Calculated values of the longitudinal speed of sound, minimum optical phonon frequency and elastic constant C12 for 21 crystals of space group P3m1 are summarized below. The calculations used PBEsol as implemented in the unnamed code.

```
crystal,longitudinal speed of sound (km/s),min. optical phonon at Γ (cm⁻¹),C12 (GPa)
ZnHgTeSe,3.173,24.34,37.16
Zn3CdTe3Se,3.653,27.34,36.66
In6SbAs5,3.900,24.73,37.59
InAlSb2,3.984,34.92,33.94
Ga6Sb3As2P,4.518,32.15,35.47
Ga3SbAsP,4.784,45.40,39.93
TaNbSi,4.796,138.49,123.38
Al3Ga3SbAs5,5.031,36.35,43.84
GaIn2P3,5.101,48.71,45.14
Y3ScIn4B4N12,5.230,65.67,70.92
TiTa3N2,5.696,72.47,142.91
AlWC2,5.953,175.51,141.09
NbWC,6.343,167.81,136.27
AlGa2In3N6,6.359,51.25,107.63
Hf2NbCN2,6.644,105.41,143.60
Ta2WCN2,6.825,130.49,233.40
NbAlCO,6.926,122.02,132.04
AlB2SbP2,7.290,93.04,52.17
ZrHfTiN3,7.421,130.26,144.31
TiRuMo2N4,7.902,95.66,207.76
Zr2MoC2N,8.102,122.59,150.02
```

The highest elastic constant C12 in the table belongs to Ta2WCN2 (233.40 GPa), and the lowest to InAlSb2 (33.94 GPa). In general, the longitudinal speed of sound is higher where the elastic constant C12 is higher, with some exceptions.

An example that departs from the trend is TiTa3N2. Its elastic constant C12 of 142.91 GPa lies above the 52.17 GPa of AlB2SbP2, yet its longitudinal speed of sound is lower: 5.696 km/s against 7.290 km/s. Taking only the 6 crystals that contain antimony, the mean elastic constant C12 comes to 40.49 GPa. Over all other entries it is 123.49 GPa.